**Maximum gap near the Fermi level, maximum shift of a host atom and outward shift of the neighbours computed for point defects in crystals that contain sulfur**

For 10 point defects in crystals that contain sulfur, the table gives the maximum gap near the Fermi level, maximum shift of a host atom and outward shift of the neighbours as calculated in the unnamed code at the PBEsol level.

\begin{tabular}{lrrrrr}
\hline
crystal & crystal structure & defect & max. gap near the Fermi level (eV) & max. shift of a host atom (Å) & mean outward shift of neighbours (Å) \\
\hline
La3SO3 & R-3 & S vacancy, cell of 27 atoms & 2.4 & 0.027 & -0.009 \\
ScTlS2 & P6\_3/mmc & Tl vacancy, +1\% biaxial strain in the (0001) plane, cell of 31 atoms & 0.9 & 0.043 & 0.040 \\
ZnGa2S4 & I-4 & Ga vacancy (site 2 of 2), cell of 34 atoms & 2.0 & 0.077 & -0.073 \\
Zn4SeS3 & P-43m & Se-on-S antisite, cell of 32 atoms & 1.8 & 0.089 & 0.089 \\
WSeS & – & Se vacancy, sheet, cell of 35 atoms & 1.3 & 0.138 & -0.041 \\
W4S3O5 & – & S vacancy (site 1 of 2), sheet, cell of 35 atoms & 0.9 & 0.151 & 0.003 \\
BaAl2Se2S2 & Cccm & Se vacancy, cell of 41 atoms & 2.1 & 0.241 & -0.197 \\
Bi2Sb2Te5S & P1 & Te vacancy (site 1 of 5), cell of 29 atoms & 0.2 & 0.407 & -0.111 \\
CrAgS2 & R3m & S vacancy (6-fold site), −2\% biaxial strain in the (0001) plane, cell of 27 atoms & 0.3 & 0.410 & -0.185 \\
CdHg4S5 & I-4m2 & S vacancy (site 3 of 3), cell of 29 atoms & 0.7 & 0.865 & -0.309 \\
\hline
\end{tabular}

The Se-on-S antisite in Zn4SeS3 has the largest outward shift of the neighbours in the table, 0.089 Å, and the S vacancy in CdHg4S5 has the smallest outward shift of the neighbours, -0.309 Å. There is a tendency for the maximum shift of a host atom to be smaller when the outward shift of the neighbours is larger. The Se-on-S antisite in Zn4SeS3 and the S vacancy in La3SO3 run counter to this tendency. The outward shift of the neighbours of the Se-on-S antisite in Zn4SeS3 (0.089 Å) exceeds that of the S vacancy in La3SO3 (-0.009 Å), whereas the maximum shift of a host atom of the Se-on-S antisite in Zn4SeS3 (0.089 Å) is larger than that of the S vacancy in La3SO3 (0.027 Å).